We calculate the median optical transition energy, extinction coefficient at 193 nm and onset of strong absorption of 8 crystals of space group Fm-3m with r2SCAN (shifted to the HSE06 gap), using VASP, and collect the results in the table below. The formula alone fixes the mean atomic mass, so this column does not come from the calculations.

| crystal | median optical transition energy (eV) | extinction coefficient at 193 nm | onset of absorption above 10 per μm (eV) | mean atomic mass (u) |
|---|---|---|---|---|
| TiSnF6 | 7.5 | 1.0 | 5.51 | 35 |
| Ba2TaAsO6 | 7.6 | 1.6 | 3.80 | 63 |
| LaTaSn2O6 | 5.6 | 1.7 | 3.43 | 65 |
| TaInSn2O6 | 6.2 | 2.5 | 3.40 | 63 |
| TaAlSn2O6 | 6.3 | 2.9 | 3.32 | 54 |
| ScTaSn2O6 | 6.2 | 2.2 | 3.32 | 56 |
| TiSnCl6 | 4.6 | 0.9 | 3.30 | 47 |
| TiSnBr6 | 3.7 | 0.7 | 2.73 | 81 |

You can see a tendency for the median optical transition energy to be higher where the onset of strong absorption is higher. LaTaSn2O6 and TaAlSn2O6 go against the tendency. The onset of strong absorption of LaTaSn2O6 is higher (3.43 eV, compared with 3.32 eV), and still its median optical transition energy is lower: 5.6 eV compared with 6.3 eV. TiSnF6 has the highest onset of strong absorption in the table, 5.51 eV, and TiSnBr6 has the lowest, 2.73 eV.